Density, minimum direct gap and mean nearest-neighbour distance of crystals of two elements

For 8 crystals of two elements, the density, minimum direct gap and mean nearest-neighbour distance were computed at the revPBE+D3(BJ) level in GPAW and are listed here. The mean atomic mass needed no calculation beyond the formula.

\begin{tabular}{lrrrrr}
\hline
crystal & structure & density (g/cm³) & minimum direct gap (eV) & mean nearest-neighbour distance (Å) & mean atomic mass (u) \\
\hline
CdTe & wurtzite & 5.890 & 0.929 & 2.8006 & 120 \\
ZnO & zinc blende & 5.584 & 0.712 & 1.9882 & 41 \\
ZnSe & zinc blende & 5.378 & 1.496 & 2.4371 & 72 \\
CdS & zinc blende & 4.858 & 1.271 & 2.5218 & 72 \\
InP & wurtzite & 4.806 & 0.859 & 2.5370 & 73 \\
BP & wurtzite & 3.071 & 2.741 & 1.9383 & 21 \\
MgS & rock salt & 2.795 & 4.265 & 2.5583 & 28 \\
AlH3 & R-3c & 1.634 & 3.066 & 1.7082 & 8 \\
\hline
\end{tabular}

The largest minimum direct gap in the table was found for MgS, at 4.265 eV. The smallest minimum direct gap was that of ZnO, at 0.712 eV. There was a general trend in the table for the minimum direct gap to be smaller when the density was higher. The trend did not hold for ZnSe and InP: ZnSe had the higher density (5.378 g/cm³, against 4.806 g/cm³ for InP), but its minimum direct gap, 1.496 eV, was larger than that of InP, 0.859 eV.